Computed lattice parameter a and elastic constant C13 for crystals of space group I-4m2 that contain carbon

The table below lists the lattice parameter a and elastic constant C13 of 8 crystals of space group I-4m2 that contain carbon, calculated with PBE in the unnamed plane-wave code.

```
crystal   a (Å)  C13 (GPa)
Si4SnC5    3.19      119.4
GeSn3C2    3.85       59.9
WMoC       4.31      164.5
Ti2Mo2CN   4.24      121.7
ZrZnAgC2   4.06       55.4
TiSi2C3    3.16      129.4
Si9C       3.71       63.9
GePb3C2    3.94       46.1
```

Among these crystals, TiSi2C3 has the smallest lattice parameter a (3.16 Å) and WMoC the largest (4.31 Å). Sorting by elastic constant C13 does not sort the crystals by lattice parameter a in any clear way, so the two seem unrelated in this table. With 119.4 GPa and 121.7 GPa, Si4SnC5 and Ti2Mo2CN are close in elastic constant C13, yet their lattice parameter a is quite different, 3.19 Å and 4.24 Å. The 3 crystals that contain silicon have a mean lattice parameter a of 3.35 Å, the others one of 4.08 Å.